The table lists mean nearest-neighbour distance, work function and density of states near the Fermi level for 11 films that contain silicon. All values are calculated with PBEsol in the unnamed code.

\begin{tabular}{lrrrrr}
\hline
crystal & crystal structure & film & mean nearest-neighbour distance (Å) & work function (eV) & DOS within 0.2 eV of the Fermi level (states/eV per atom) \\
\hline
WMoSi4(100) & C2/m & 3.9 Å & 2.49 & 4.473 & 1.17 \\
Hf2TaSi2(100) & – & 14 Å, Hf at the surface & 2.56 & 4.045 & 0.70 \\
CoNiSiGe(010) & Pmn2\_1 & 10.5 Å & 2.29 & 4.743 & 0.68 \\
Ti2TaSi3(010) & – & 12 Å, Ta at the surface & 2.62 & 3.967 & 0.66 \\
Ni4SiGe(010) & – & 10 Å, Ge at the surface & 2.30 & 4.673 & 0.63 \\
LaMnSi2(001) & Cmcm & 10.0 Å & 2.52 & 3.696 & 0.60 \\
HfTiSi2(100) & Pmn2\_1 & 9.2 Å & 2.49 & 3.781 & 0.48 \\
CoNiSi4(001) & C2/m & 6.4 Å & 2.28 & 4.991 & 0.42 \\
Ti7Ru14Si5Sn2(110) & – & 15 Å, Sn at the surface & 2.54 & 4.354 & 0.41 \\
BaSi2(10-11) & P6/mmm & 17.3 Å & 2.68 & 3.207 & 0.41 \\
Si3C(11-20) & – & 8 Å, Si at the surface & 1.99 & 4.684 & 0.29 \\
\hline
\end{tabular}

In this table, mean nearest-neighbour distance does not follow density of states near the Fermi level in any clear way. The highest density of states near the Fermi level belongs to WMoSi4(100) at 1.17 states/eV per atom, the lowest density of states near the Fermi level to Si3C(11-20) at 0.29 states/eV per atom.